Distance to the site's neighbours and substitution energy for a set of chlorine-doped crystals

Below, 7 chlorine-doped crystals are listed together with their distance to the site's neighbours and substitution energy. All values were computed in the unnamed code with PBE.

| crystal | crystal structure | defect | mean distance to neighbours (Å) | substitution energy (eV) |
|---|---|---|---|---|
| ZrHf3O8 | P2/m | Cl-doped, cell of 24 atoms | 2.5465 | 4.4 |
| La6In2CO | P4/mmm | Cl-doped, cell of 40 atoms | 2.8062 | 3.0 |
| Zn3CdSeS3 | Cm | Cl-doped, +1.6% biaxial strain in the (001) plane, cell of 32 atoms | 2.7340 | 1.0 |
| Ga2S3 | Cc | Cl-doped, cell of 30 atoms | 2.3745 | 0.6 |
| MgZnCd2S2O2 | Amm2 | Cl-doped, cell of 32 atoms | 2.4492 | 0.2 |
| TiSeS | – | Cl-doped, sheet, cell of 36 atoms | 2.5898 | −0.9 |
| TiSnSe3S | – | Cl-doped, sheet, cell of 36 atoms | 2.6557 | −1.3 |

The distance to the site's neighbours ranges from 2.3745 Å for Cl-doped Ga2S3 to 2.8062 Å for Cl-doped La6In2CO. The distance to the site's neighbours shows no systematic dependence on the substitution energy for these crystals.

Only neutral defects are treated, and their energies assume that atoms are exchanged with the pure elements.